## Calculated maximum atomic spin moment and density of states near the Fermi level of point defects in crystals that contain iron

Calculations with HSE06 in the unnamed plane-wave code were carried out for 7 point defects in crystals that contain iron. The table gives the resulting maximum atomic spin moment and density of states near the Fermi level. All calculations start from geometries relaxed with r2SCAN.

```
crystal	crystal structure	defect	max. spin moment of an atom (μB)	DOS within 0.4 eV of the Fermi level (states/eV per atom)
FeGe2	I4/mcm	Sn-doped, cell of 24 atoms	2.61	0.237
GaFe3	P6_3/mmc	Ni-doped, cell of 24 atoms	3.02	0.374
ZrFe4P2	P4_2/mnm	P vacancy, cell of 27 atoms	3.07	0.339
Fe	fcc	Ge-doped, cell of 27 atoms	3.18	0.521
FeCo2Si	Heusler	Ni-doped, cell of 32 atoms	3.36	0.114
FeIr4	I4/m	Cu-doped, cell of 30 atoms	3.63	0.537
Ba3FeBi2O9	P-3m1	O vacancy (next to 1 Fe), cell of 29 atoms	3.98	0.026
```

The table does not suggest any clear connection between the maximum atomic spin moment and the density of states near the Fermi level.